Computed work function, surface energy and density of states near the Fermi level across films with (10-10) faces

Here are calculated values for 14 films with (10-10) faces, covering work function, surface energy and density of states near the Fermi level, obtained with PBE using GPAW 26.7.0.

| crystal | crystal structure | film | work function (eV) | surface energy (J/m²) | DOS within 0.2 eV of the Fermi level (states/eV per atom) |
|---|---|---|---|---|---|
| Lu(10-10) | hcp | 18.2 Å | 3.5 | 1.07 | 1.73 |
| NbCo3(10-10) | P6_3/mmc | 9.0 Å | 4.2 | 2.78 | 1.51 |
| VMoAs2(10-10) | P-3m1 | 5.7 Å | 4.7 | 1.12 | 0.89 |
| NiPdBi2(10-10) | P-3m1 | 7.4 Å | 4.3 | 0.65 | 0.86 |
| CoAuAs2(10-10) | P-3m1 | 6.7 Å | 4.8 | 0.55 | 0.75 |
| NiCuTe2(10-10) | P-3m1 | 3.6 Å | 4.5 | 0.39 | 0.74 |
| TaW2(10-10) | P-3m1 | 11.8 Å | 4.2 | 3.37 | 0.68 |
| Zr2CN(10-10) | R-3m | 5.7 Å | 3.7 | 3.11 | 0.62 |
| AlNi(10-10) | R-3m | 4.7 Å | 4.3 | 1.38 | 0.61 |
| Zr2TiN3(10-10) | P-3m1 | 8.3 Å | 3.6 | 2.56 | 0.56 |
| ZrAl2(10-10) | P6_3/mmc | 13.7 Å | 3.8 | 1.66 | 0.51 |
| RhBi(10-10) | NiAs type | 10.9 Å | 4.3 | 0.71 | 0.50 |
| PtTe2(10-10) | CdI2 type | 14.0 Å | 4.9 | 0.52 | 0.39 |
| MnCdTe2(10-10) | P-3m1 | 11.0 Å | 4.8 | 0.28 | 0.34 |

As a rough rule in this table, the work function is smaller for crystals whose surface energy is higher, although not every pair follows it. This does not hold for NbCo3(10-10) and Lu(10-10): the surface energy of NbCo3(10-10) is higher (2.78 J/m² compared with 1.07 J/m²), but its work function is larger, 4.2 eV against 3.5 eV. A further case that does not fit is VMoAs2(10-10) compared with NiPdBi2(10-10): even with the higher surface energy of the two, 1.12 J/m² against 0.65 J/m², VMoAs2(10-10) shows a larger work function of 4.7 eV, while NiPdBi2(10-10) sits at 4.3 eV. For the 3 crystals that contain zirconium, the mean work function is 3.7 eV. The rest of the table averages 4.4 eV.